**Project table of crystals that contain nitrogen with effective hole mass and mean nearest-neighbour distance**

This table holds the effective hole mass and mean nearest-neighbour distance for 7 crystals that contain nitrogen. None of it is measured: the numbers were computed with LDA, using Quantum ESPRESSO 7.5.

| crystal | hole mass (mₑ) | mean nearest-neighbour distance (Å) |
|---|---|---|
| GaAlN2 (P-4m2) | 0.55 | 1.8944 |
| YAlN2 (R-3m) | 0.46 | 2.1849 |
| ScAlN2 (R-3m) | 0.45 | 2.0937 |
| Hf5SiN8 (I-4) | 1.46 | 1.9221 |
| KTiCuN2 (P-4m2) | 1.41 | 2.1370 |
| Y2AsN (P3m1) | 1.30 | 2.3635 |
| ScIn5N6 (P31m) | 0.40 | 2.1083 |

Plotting the effective hole mass against the mean nearest-neighbour distance for this set gives no clear pattern.